# Maximum atomic spin moment and maximum gap near the Fermi level of point defects in crystals that contain silicon

For 9 point defects in crystals that contain silicon, the maximum atomic spin moment and maximum gap near the Fermi level were calculated with PBE, using VASP, and are listed in the table. The structures used here come from an earlier relaxation with PBEsol.

```
crystal   crystal structure                        defect  max. spin moment of an atom (μB)  max. gap near the Fermi level (eV)
ZrSiO4               I4_1/a                       12.5% N                             0.512                               2.658
Si3Ge3N8                 R3  Ge vacancy, cell of 27 atoms                             0.508                               2.190
Ge2SiN4               I-42d  Ge vacancy, cell of 27 atoms                             0.459                               1.820
SiGe5N8                  Pm     C-doped, cell of 28 atoms                             0.375                               0.964
Si3N4                 I-43d     C-doped, cell of 28 atoms                             0.345                               2.441
SiGeN2O                P2_1                       16.7% B                             0.253                               3.517
SiO2                  I-4m2                        10% Bi                             0.248                               4.204
Y2Si2O7                C2/m    Sb-doped, cell of 33 atoms                             0.212                               2.607
SnSiO4                  I-4    Bi-doped, cell of 30 atoms                             0.156                               1.847
```

The maximum gap near the Fermi level ranges from 0.964 eV for C-doped SiGe5N8 to 4.204 eV for SiO2 with 10% Bi. Knowing the maximum gap near the Fermi level of a crystal here says little about its maximum atomic spin moment. The mean maximum gap near the Fermi level is 2.967 eV among the 5 crystals that contain oxygen and 1.854 eV among those that do not.